Crystals that contain caesium: elastic constant C12 and shear modulus

This table covers 10 crystals that contain caesium. Listed are elastic constant C12 and shear modulus, calculated at the PBEsol level with VASP 6.6.1.

| crystal | structure | C12 (GPa) | shear modulus (GPa) |
|---|---|---|---|
| Cs2Rb2Br2O | I4/mmm | 2.6 | 5.8 |
| Cs2Mg2I3Br3 | P-6m2 | 7.8 | 3.7 |
| Cs4SeS4 | P-43m | 8.2 | 6.8 |
| Cs2PtI6 | Fm-3m | 8.4 | 6.0 |
| CsRbMnH6 | F-43m | 9.3 | 6.1 |
| CsNa2As | Heusler | 10.5 | 4.0 |
| CsRbCl2 | P-3m1 | 12.0 | 6.9 |
| Cs2Pt | P6_3/mmc | 25.2 | 7.0 |
| CsKNb2O6 | P4/mmm | 129.8 | 117.7 |
| CsNaNb2O6 | P4/mmm | 139.9 | 108.5 |

Of all entries, CsNaNb2O6 shows the highest elastic constant C12 and Cs2Rb2Br2O the lowest: 139.9 GPa against 2.6 GPa. Shear modulus generally follows elastic constant C12: crystals whose elastic constant C12 is higher mostly have a higher shear modulus. CsNa2As and Cs4SeS4 run against this tendency. CsNa2As has the higher elastic constant C12, 10.5 GPa against 8.2 GPa, yet its shear modulus is lower: 4.0 GPa against 6.8 GPa. Averaged over the 3 crystals that contain oxygen, elastic constant C12 is 90.8 GPa. Over the other crystals it is 11.6 GPa.